The table lists the elastic constant C33 and transverse speed of sound of 13 crystals of space group P3m1, calculated with PET-MAD-S 1.6 in UPET. The formula alone fixes the mean atomic mass, so it is not a calculated result.

```
crystal,C33 (GPa),mean atomic mass (u),transverse speed of sound (km/s)
GaIn2As3,114.7,87,2.296
Zn2TeSe,106.7,84,2.187
Y3Al2InN6,204.1,43,3.127
Si4GeC5,504.6,25,6.691
Sc3AlIn2N6,178.2,40,3.366
YSc2In3N6,358.1,51,4.035
TiWN,395.6,82,2.813
SiGe4Sn,123.9,73,2.610
Ga2SbAsN2,138.1,61,2.057
TiMo3CN3,523.0,49,4.418
Sc2AlGa3N6,511.6,34,4.888
GaAlSb2,109.3,85,2.461
AlInAs2,131.2,73,2.583
```

Of all entries, Si4GeC5 reaches the highest transverse speed of sound (6.691 km/s), while Ga2SbAsN2 stays at the lowest (2.057 km/s). In most pairs of crystals, the one with the higher elastic constant C33 also has the higher transverse speed of sound. Ga2SbAsN2 and GaAlSb2 go against this tendency: Ga2SbAsN2 has the higher elastic constant C33 (138.1 GPa against 109.3 GPa), yet its transverse speed of sound is lower (2.057 km/s against 2.461 km/s). The 3 crystals that contain arsenic have a mean transverse speed of sound of 2.312 km/s, the others one of 3.660 km/s.

Such calculations leave open whether all these crystals can be made, and several of them exist only as calculated structures.